Mean nearest-neighbour distance and formation energy calculated for crystals of space group P-3m1

The following table gives the mean nearest-neighbour distance and formation energy of 10 crystals of space group P-3m1, as calculated in VASP with PBEsol.

| crystal | mean nearest-neighbour distance (Å) | formation energy (eV/atom) |
|---|---|---|
| La2ScIn9 | 3.1972 | -0.461 |
| K2GeF6 | 2.0465 | -2.782 |
| Sc3Au2Pt | 2.8626 | -0.948 |
| Ag2AuSb | 2.8497 | 0.102 |
| Ti2MoN3 | 2.1042 | -1.424 |
| Hg3Te2S | 2.8831 | -0.040 |
| GaCu2BiO4 | 1.9152 | -0.979 |
| BaAg2O2 | 2.4992 | -0.964 |
| YbAl2Sb2 | 2.8429 | -0.317 |
| Ti2NbN3 | 2.1160 | -1.714 |

At the upper end of the mean nearest-neighbour distance values is La2ScIn9, with 3.1972 Å. At the lower end is GaCu2BiO4, with 1.9152 Å. The formation energy and the mean nearest-neighbour distance mostly move in the same direction. A crystal with a higher formation energy usually also has a larger mean nearest-neighbour distance. Comparing Ag2AuSb with La2ScIn9 shows an exception. The formation energy of Ag2AuSb is higher (0.102 eV/atom against -0.461 eV/atom), while its mean nearest-neighbour distance is smaller (2.8497 Å against 3.1972 Å).